For 6 crystals that contain silicon, the density, volume per atom and minimum direct gap were calculated with revPBE+D3(BJ). The program used was VASP. The table below shows the results. The mean atomic mass in the table is not a result of the calculations. It follows directly from the chemical formula.

| crystal | density (g/cm³) | volume per atom (Å³) | mean atomic mass (u) | minimum direct gap (eV) |
|---|---|---|---|---|
| SiGe3 (P3m1) | 4.6 | 22.125 | 61 | 0.312 |
| BaAlSiH (P3m1) | 4.0 | 20.157 | 48 | 1.231 |
| SiGeO4 (Cmmm) | 5.2 | 8.764 | 27 | 2.819 |
| SiC (zinc blende) | 3.3 | 10.153 | 20 | 4.554 |
| SiC (Pnnm) | 3.1 | 10.644 | 20 | 1.885 |
| Si2CO2 (I-4m2) | 3.2 | 10.509 | 20 | 2.828 |

Among these crystals, the volume per atom ranges from 8.764 Å³ for SiGeO4 to 22.125 Å³ for SiGe3. In general, the volume per atom is smaller where the minimum direct gap is larger, although there are exceptions. Compare SiC (zinc blende) and SiGeO4. SiC (zinc blende) has the larger minimum direct gap, 4.554 eV against 2.819 eV. Its volume per atom, however, is larger: 10.153 Å³ against 8.764 Å³. For the 3 crystals that contain carbon, the mean volume per atom is 10.435 Å³, compared with 17.015 Å³ for the others.